Crystals that contain carbon compared by volume per atom, density and net spin moment per atom

We take 7 crystals that contain carbon and compare their volume per atom, density and net spin moment per atom, calculated with PBEsol using VASP 6.6.1.

```
crystal	structure	volume per atom (Å³)	density (g/cm³)	net moment per atom (μB)
GdNi2B2C	I4/mmm	10.7	7.99	1.172
VFeC	P3m1	9.8	6.70	0.276
Ti2Ta3Sn2C3	P3m1	17.3	8.78	0.092
Zr2VCN2	I4mm	11.2	6.79	0.073
Co5C8	F-43m	10.7	4.68	0.066
Sc3FeC4	Immm	10.8	4.57	0.060
HfCrCN	Cm	10.2	10.47	0.000
```

The highest density belongs to HfCrCN, at 10.47 g/cm³, and the lowest density to Sc3FeC4, at 4.57 g/cm³. Plot density against net spin moment per atom for this set and you get a scatter without an obvious trend.